Here are 6 crystals of the CsCl type that contain ruthenium with their lattice parameter a and maximum zone-centre phonon frequency without LO shift. The values were calculated with optB88-vdW, using CP2K 2026.2. The mean atomic mass is not a result of the calculations. It follows directly from the formula.

| crystal | a (Å) | max. phonon at Γ, no LO shift (cm⁻¹) | mean atomic mass (u) |
|---|---|---|---|
| NbRu | 3.173 | 111.43 | 97 |
| TaRu | 3.168 | 128.20 | 141 |
| TiRu | 3.077 | 212.62 | 74 |
| GaRu | 3.039 | 205.21 | 85 |
| AlRu | 3.004 | 298.59 | 64 |
| RuSi | 2.951 | 196.31 | 65 |

Of the crystals in the table, NbRu has the largest lattice parameter a (3.173 Å) and RuSi the smallest lattice parameter a (2.951 Å). On the whole, the mean atomic mass goes up with the lattice parameter a: where the lattice parameter a is larger, the mean atomic mass is mostly higher too. The tendency does not hold for NbRu and TaRu. Although NbRu has a larger lattice parameter a (3.173 Å against 3.168 Å), its mean atomic mass (97 u) is lower than that of TaRu (141 u). A similar lattice parameter a does not guarantee a similar mean atomic mass. NbRu and TaRu sit at 3.173 Å and 3.168 Å, yet their mean atomic mass values are 97 u and 141 u.